# Table of lattice parameter a and formation energy for crystals of space group Fm-3m

VASP calculations with MS0 gave the lattice parameter a and formation energy of the 7 crystals of space group Fm-3m in the table. The mean atomic mass follows directly from each formula and is not an output of the calculations.

| crystal | a (Å) | formation energy (eV/atom) | mean atomic mass (u) |
|---|---|---|---|
| Ba2SiGeO6 | 7.731 | -2.46 | 47 |
| Sr2SiGeO6 | 7.485 | -2.63 | 37 |
| Ca2SiGeO6 | 7.317 | -2.67 | 28 |
| NbMo3 | 6.355 | -0.09 | 95 |
| TaMo3 | 6.345 | -0.12 | 117 |
| TiMo3 | 6.285 | -0.11 | 84 |
| VMo3 | 6.210 | -0.12 | 85 |

No crystal in the table exceeds NbMo3 in formation energy (-0.09 eV/atom), and none falls below Ca2SiGeO6 (-2.67 eV/atom). A higher formation energy generally goes with a higher mean atomic mass here, though not in every case. Not every pair fits. Although the formation energy of TiMo3 is higher than that of TaMo3 (-0.11 eV/atom, -0.12 eV/atom), its mean atomic mass, 84 u, is lower than the 117 u of TaMo3.